## Densities of states at the Fermi level of crystals of three elements

The table below gives the densities of states at the Fermi level of 8 crystals of three elements, calculated with revTPSS in VASP. Note on method: the structures were relaxed with PBE ahead of, and independently of, the calculations reported here. The mean atomic mass listed here requires no calculation beyond averaging the atomic masses in the formula.

```
crystal	structure	mean atomic mass (u)	DOS at the Fermi level (states/eV per atom)
Mn4Bi3As	P-6m2	115.2	0.45
ScCd3Ag4	Im-3m	101.7	0.49
VWSe4	Cmmm	91.8	0.79
Mn4Sb3As	P-6m2	82.5	0.50
VWS4	Cmmm	60.5	0.76
Zr5CN4	I4/m	52.4	0.26
VWO4	Cmmm	49.8	0.30
V5CN4	I4/m	32.3	0.75
```

There is no evident trend linking the density of states at the Fermi level to the mean atomic mass across these entries.